We compute the lattice parameter c, density and product of resistivity and mean free path of 9 crystals of space group P6/mmm with PBE, using Quantum ESPRESSO, and collect the results in the table.

| crystal | c (Å) | density (g/cm³) | resistivity × mean free path (×10⁻¹⁶ Ω m²) |
|---|---|---|---|
| TaB2 | 3.328 | 12.18 | 5.821 |
| HgBi2 | 3.317 | 11.14 | 10.872 |
| TlBi2 | 3.437 | 10.54 | 10.927 |
| NbB2 | 3.327 | 6.84 | 6.031 |
| VB2 | 3.026 | 5.13 | 7.215 |
| Ti | 2.831 | 4.64 | 16.309 |
| ZrAl2 | 3.212 | 4.44 | 13.510 |
| AlB2 | 3.283 | 3.14 | 9.007 |
| Al | 2.759 | 2.61 | 4.954 |

At 16.309 ×10⁻¹⁶ Ω m², the product of resistivity and mean free path of Ti exceeds that of every other crystal here, and at 4.954 ×10⁻¹⁶ Ω m², the product of resistivity and mean free path of Al falls below all the rest. We find no clear link between the product of resistivity and mean free path and the lattice parameter c in this set.